Calculated lattice parameter c and mean nearest-neighbour distance for crystals of space group I2_12_12_1 that contain carbon

For 8 crystals of space group I2_12_12_1 that contain carbon, lattice parameter c and mean nearest-neighbour distance were calculated with PBEsol using VASP. The results are tabulated below. Unlike the other columns, the mean atomic mass comes from the formula alone.

```
crystal	mean atomic mass (u)	c (Å)	mean nearest-neighbour distance (Å)
GeSn2C	81	10.57	2.245
SiGePbC	80	10.66	2.154
BeSnTeC	67	11.55	2.140
ZnGeSeC	57	10.61	2.099
CdCO	47	8.64	1.678
Si2GeC	35	9.69	2.056
MgZnC2N4	21	8.92	1.425
SiC	20	8.95	1.785
```

Of the crystals listed, BeSnTeC has the largest lattice parameter c (11.55 Å) and CdCO the smallest lattice parameter c (8.64 Å). A larger lattice parameter c generally goes with a larger mean nearest-neighbour distance in this set. One exception is BeSnTeC compared with GeSn2C: its lattice parameter c is larger (11.55 Å against 10.57 Å), but its mean nearest-neighbour distance is smaller (2.140 Å against 2.245 Å).